## Longitudinal speed of sound and density of crystals of four elements, computed values

The longitudinal speed of sound and density of the 10 crystals of four elements in the following table are calculated values, obtained with PET-OMAD-S as implemented in UPET.

| crystal | structure | longitudinal speed of sound (km/s) | density (g/cm³) |
|---|---|---|---|
| ZrPd12Si3Ge2 | P-6 | 4.51 | 10.14 |
| YSc3Pt4Sb4 | P-43m | 4.47 | 9.58 |
| Zn4TeSe2S | C2/m | 4.23 | 6.34 |
| In6SbAs2P3 | P-4m2 | 4.11 | 5.26 |
| BeAg2SnSe4 | I-42m | 3.74 | 5.76 |
| MgPbTeSe | R3m | 3.48 | 6.77 |
| CuAuPdSn2 | P3m1 | 3.45 | 10.78 |
| ZnPb3Se2S2 | I4/mmm | 3.32 | 7.56 |
| SnPb4Te2Se3 | Cm | 3.00 | 7.99 |
| Hg2Pb6Se5S3 | Pm | 2.59 | 8.19 |

The longitudinal speed of sound and the density show no clear relation to each other in this table. MgPbTeSe and CuAuPdSn2 have nearly the same longitudinal speed of sound, 3.48 km/s and 3.45 km/s, but clearly different values of the density, 6.77 g/cm³ and 10.78 g/cm³.